For 7 crystals of four elements, the effective electron mass, effective hole mass and band gap listed here come from calculations with optB86b-vdW, carried out in VASP 6.6.1. All values refer to crystal structures that were relaxed beforehand with PBE. The mean atomic mass shown alongside follows from the formula alone and is not a calculated result.

| crystal | electron mass (mₑ) | hole mass (mₑ) | band gap (eV) | mean atomic mass (u) |
|---|---|---|---|---|
| Mg2ZrTiS6 (R3) | 1.4 | 0.63 | 1.07 | 38.01 |
| Li2HfWSe6 (R3) | 0.8 | 0.97 | 0.33 | 85.00 |
| Li2TaNbS6 (R3) | 0.5 | 0.74 | 0.84 | 48.01 |
| Pb2BrClF2 (P4mm) | 0.5 | 1.33 | 2.96 | 94.62 |
| PbBiSbO6 (P312) | 0.4 | 0.71 | 0.88 | 70.44 |
| HfZn2SiO6 (R3) | 0.4 | 3.06 | 3.28 | 43.33 |
| Zn8Te3Se2S3 (Pm) | 0.1 | 0.22 | 0.79 | 72.50 |

Zn8Te3Se2S3 has the smallest effective electron mass in the table (0.1 mₑ), and Mg2ZrTiS6 the largest (1.4 mₑ). Knowing the effective electron mass of a crystal here says little about its mean atomic mass, as the two do not follow each other in any clear way.